**Worked example: minimum direct gap, mean nearest-neighbour distance and ionisation energy of films that contain scandium**

For this exercise, 8 films that contain scandium were calculated with PBE in VASP 6.6.1, and the table gives their minimum direct gap, mean nearest-neighbour distance and ionisation energy.

| crystal | crystal structure | film | minimum direct gap (eV) | mean nearest-neighbour distance (Å) | ionisation energy (eV) |
|---|---|---|---|---|---|
| Sc3Al2GaN6(11-20) | – | 9 Å, Ga at the surface | 1.1 | 2.0376 | 3.858 |
| ScGaN2(11-20) | P3m1 | 6.8 Å | 2.0 | 1.9452 | 4.443 |
| YSc3Al2In3N9(010) | – | 7 Å, Al at the surface | 1.0 | 2.1774 | 4.674 |
| Sc4AlN5(110) | I4/mmm | 4.5 Å | 0.8 | 2.0789 | 3.458 |
| YSc2Al2N5(100) | C2/m | 13.8 Å | 0.6 | 2.0405 | 5.195 |
| Sc2TiSiO7(010) | Cm | 4.4 Å | 3.2 | 1.7835 | 5.286 |
| ScAlO3(001) | Pnma | 5.0 Å | 3.2 | 1.8935 | 5.979 |
| Sc2GeTe4(100) | I-4m2 | 8.9 Å | 0.7 | 2.8167 | 4.763 |

If we order the crystals by mean nearest-neighbour distance, the minimum direct gap mostly falls along the list. Not every pair follows this. Although YSc3Al2In3N9(010) has a larger mean nearest-neighbour distance than YSc2Al2N5(100) (2.1774 Å against 2.0405 Å), its minimum direct gap is larger (1.0 eV against 0.6 eV). The 5 crystals that contain nitrogen have a mean minimum direct gap of 1.1 eV. The others have a mean of 2.4 eV.